Crystals of space group P6_422: minimum optical phonon frequency and maximum zone-centre phonon frequency without LO shift

Using UPET 0.3.1 with PET-MAD-S 1.6, the minimum optical phonon frequency and maximum zone-centre phonon frequency without LO shift were calculated for 9 crystals of space group P6_422. The table shows the results. Mean atomic masses come straight from the formula, not from the calculations.

```
crystal  min. optical phonon at Γ (cm⁻¹)  mean atomic mass (u)  max. phonon at Γ, no LO shift (cm⁻¹)
SiO2                                 -78                  20.0                                1152.8
ZnO                                  -27                  40.7                                 572.0
ZnS                                   65                  48.7                                 337.3
NbCu2                                -81                  73.3                                 244.0
TaRu2                                -38                 127.7                                 240.4
ZnSe                                  56                  72.2                                 228.1
TaIr2                                -85                 188.5                                 188.8
ZnTe                                  54                  96.5                                 188.7
TaAg2                                -75                 132.2                                 177.1
```

- On the whole, the maximum zone-centre phonon frequency without LO shift is lower where the mean atomic mass is higher.
- Compare NbCu2 with ZnSe. The mean atomic mass of NbCu2 is higher (73.3 u against 72.2 u), while its maximum zone-centre phonon frequency without LO shift is higher (244.0 cm⁻¹ against 228.1 cm⁻¹).
- SiO2 has the highest maximum zone-centre phonon frequency without LO shift in the table, 1152.8 cm⁻¹, and TaAg2 the lowest, 177.1 cm⁻¹.

In the table above, a negative phonon frequency stands for an imaginary one, and an imaginary frequency means that the structure is not stable in this form.